Crystals of four elements, calculated density of states near the Fermi level and maximum atomic spin moment

For 7 crystals of four elements, the density of states near the Fermi level and maximum atomic spin moment were computed at the rVV10 level in the unnamed plane-wave code and are listed here.

| crystal | structure | DOS within 0.2 eV of the Fermi level (states/eV per atom) | max. spin moment of an atom (μB) |
|---|---|---|---|
| HfCuGe2O5 | P3m1 | 0.2 | 0.079 |
| KCa2OsO6 | Fm-3m | 0.5 | 0.187 |
| NaCa2OsO6 | Fm-3m | 0.5 | 0.193 |
| TiSi3SnC3 | P3m1 | 0.3 | 0.206 |
| Ca2AgOsO6 | Fm-3m | 0.8 | 0.580 |
| WMoBi2Cl2 | P-6m2 | 0.9 | 0.685 |
| Fe2P2Se3S3 | Cm | 0.6 | 3.159 |

At the top of the range for maximum atomic spin moment was Fe2P2Se3S3 with 3.159 μB. At the bottom was HfCuGe2O5 with 0.079 μB. On the whole, the maximum atomic spin moment tended to be larger where the density of states near the Fermi level was higher. The trend did not hold for KCa2OsO6 and TiSi3SnC3: KCa2OsO6 had the higher density of states near the Fermi level (0.5 states/eV per atom, against 0.3 states/eV per atom for TiSi3SnC3), but its maximum atomic spin moment, 0.187 μB, was smaller than that of TiSi3SnC3, 0.206 μB.